Table of volume per atom and band gap for crystals of 5 elements

For 15 crystals of 5 elements we calculated volume per atom and band gap with PBE+D3, using SIESTA, and collected the results in the table.

| crystal | volume per atom (Å³) | band gap (eV) |
|---|---|---|
| Zn4Si2GeSnN8 (P1) | 11.602 | 1.90 |
| Cs2BaSnBr5Cl (Amm2) | 41.793 | 1.89 |
| ZnBeGe2As2P2 (C2) | 20.213 | 0.66 |
| In3Sb3Te2SeS6 (Cm) | 26.230 | 0.28 |
| GaIn3Sb2AsP (Pmm2) | 30.291 | 0.00 |
| MgZnSiGeO6 (R3) | 9.646 | 3.31 |
| Cd2Bi2BrClO4 (Pm) | 20.467 | 2.78 |
| CuH4C5SN3 (P2_1) | 11.530 | 1.26 |
| AlGa3SbAs2P (Pm) | 24.272 | 0.37 |
| Ga4In2Sb4AsP (P3m1) | 29.078 | 0.00 |
| Al2GaInSiO8 (Cm) | 10.646 | 2.28 |
| Li4Cd2SiGeO8 (C2) | 12.305 | 2.60 |
| Al2GaInAs3P (Amm2) | 24.232 | 0.49 |
| Bi2Sb2Te4SeS (Cm) | 31.816 | 0.18 |
| Al2GaInSbAs5 (Cm) | 26.084 | 0.35 |

Compare Zn4Si2GeSnN8 and Cs2BaSnBr5Cl. Their band gaps are nearly equal (1.90 eV against 1.89 eV), yet the volume per atom of Zn4Si2GeSnN8 is 11.602 Å³ and that of Cs2BaSnBr5Cl is 41.793 Å³. The band gap and the volume per atom tend to move in opposite directions: a larger band gap usually comes with a smaller volume per atom.

Compare Cs2BaSnBr5Cl with Al2GaInSbAs5. With 1.89 eV, Cs2BaSnBr5Cl has a larger band gap than Al2GaInSbAs5 (0.35 eV), and still its volume per atom of 41.793 Å³ is larger than that of Al2GaInSbAs5, which is 26.084 Å³. Averaged over the 4 crystals that contain oxygen, the band gap is 2.74 eV, against 0.67 eV for the rest. Band gaps from PBE+D3 generally fall below measured band gaps.